For 12 crystals of space group R-3m, the formation energy, mean nearest-neighbour distance and density of states near the Fermi level given below were calculated with PBEsol using VASP 6.6.1. The mean atomic mass is not a calculated result but follows from the chemical formula.

| crystal | formation energy (eV/atom) | mean nearest-neighbour distance (Å) | mean atomic mass (u) | DOS within 0.2 eV of the Fermi level (states/eV per atom) |
|---|---|---|---|---|
| ScTiN2 | -2.0362 | 2.143 | 30.2 | 0.315 |
| Sc4VN5 | -1.9098 | 2.178 | 30.1 | 0.193 |
| MgFeO2 | -1.8595 | 2.094 | 28.0 | 0.416 |
| NbInO2 | -1.7308 | 2.328 | 59.9 | 0.490 |
| Zr2HfTa2N5 | -1.6322 | 2.219 | 79.3 | 0.343 |
| Zr2CN | -1.4942 | 2.305 | 52.1 | 0.251 |
| Hf2Ta2NbC5 | -0.8303 | 2.242 | 87.2 | 0.267 |
| CuPtO2 | -0.5261 | 1.946 | 72.7 | 0.836 |
| TiRuSi4 | -0.3909 | 2.465 | 43.5 | 0.379 |
| CoNi3 | -0.0041 | 2.440 | 58.8 | 1.234 |
| FeNi2Pt | -0.0035 | 2.484 | 92.1 | 1.047 |
| In4BSb4As | 0.2261 | 2.809 | 103.2 | 0.507 |

CuPtO2 has the smallest mean nearest-neighbour distance (1.946 Å), and In4BSb4As the largest (2.809 Å). In most cases the formation energy is higher where the mean nearest-neighbour distance is larger. Although the mean nearest-neighbour distance of NbInO2 is larger than that of CuPtO2 (2.328 Å against 1.946 Å), its formation energy is lower (-1.7308 eV/atom against -0.5261 eV/atom).